The table below lists the volume per atom, minimum optical phonon frequency, minimum direct gap and maximum zone-centre phonon frequency without LO shift of 21 crystals that contain magnesium, which I calculated with r2SCAN in the unnamed code.

| crystal | structure | volume per atom (Å³) | min. optical phonon at Γ (cm⁻¹) | minimum direct gap (eV) | max. phonon at Γ, no LO shift (cm⁻¹) |
|---|---|---|---|---|---|
| Mg3ZnSi2O8 | R-3m | 9.43 | 143.83 | 4.563 | 833.17 |
| MgCdS2 | I-42d | 23.96 | 67.62 | 2.710 | 349.62 |
| Ba2MgTeO6 | Fm-3m | 13.47 | 127.06 | 2.906 | 717.95 |
| MgCl2 | Pnnm | 21.70 | 57.13 | 5.720 | 317.73 |
| LiMg2GaS4 | I-42m | 21.45 | 125.86 | 3.857 | 356.33 |
| Mg2SeS | R3m | 24.44 | 45.94 | 3.457 | 391.84 |
| MgNb2Pb3O9 | P-3m1 | 13.10 | -104.65 | 3.109 | 827.27 |
| MgGaInO4 | Imma | 11.57 | 97.69 | 2.927 | 647.20 |
| Mg2ZnCdO4 | Pm | 12.84 | 80.37 | 1.729 | 595.89 |
| MgCd5Te6 | P3m1 | 35.05 | 18.62 | 1.386 | 262.38 |
| Mg2GeSnSe6 | R3 | 23.57 | 69.46 | 0.509 | 252.82 |
| Ca2MgS3 | Cc | 27.95 | 53.62 | 4.090 | 314.35 |
| MgF2 | P4_2/mnm | 10.85 | 84.40 | 8.070 | 517.56 |
| MgHfN2 | P3m1 | 12.42 | 142.48 | 3.692 | 692.08 |
| MgZnSn4O10 | Amm2 | 13.02 | 77.52 | 2.204 | 752.63 |
| MgZn4O5 | I-4m2 | 11.80 | 89.48 | 1.558 | 624.31 |
| Mg3Zn3Se2S4 | P3m1 | 22.21 | 34.73 | 2.339 | 404.48 |
| MgSiP2 | I-42d | 20.86 | 132.53 | 1.617 | 480.61 |
| MgAlGaSe4 | I-4 | 25.62 | 83.07 | 2.933 | 363.87 |
| Ba3MgNb2O9 | P-3m1 | 13.72 | 99.16 | 3.497 | 786.20 |
| MgSiN2 | R3m | 10.80 | 214.02 | 2.139 | 1066.13 |

I find the largest volume per atom for MgCd5Te6, 35.05 Å³, and the smallest volume per atom for Mg3ZnSi2O8, 9.43 Å³. In general, a larger volume per atom goes with a lower maximum zone-centre phonon frequency without LO shift in this set, with some exceptions.

One exception is Ba3MgNb2O9: its volume per atom is larger than that of MgF2 (13.72 Å³ against 10.85 Å³), yet its maximum zone-centre phonon frequency without LO shift is higher (786.20 cm⁻¹ against 517.56 cm⁻¹). I split the table into the 8 crystals that contain oxygen and the remainder. The mean volume per atom is 12.37 Å³ in the first group and 21.61 Å³ in the second. With values of 10.85 Å³ and 10.80 Å³, MgF2 and MgSiN2 are almost equal in volume per atom, yet their maximum zone-centre phonon frequency without LO shift differs clearly: 517.56 cm⁻¹ against 1066.13 cm⁻¹. Reading the phonon frequencies: I have written imaginary frequencies with a minus sign, and any such frequency shows that the structure is not stable in this form. I cannot judge from these calculations whether each of these crystals can be made. Some exist only as calculated structures on paper.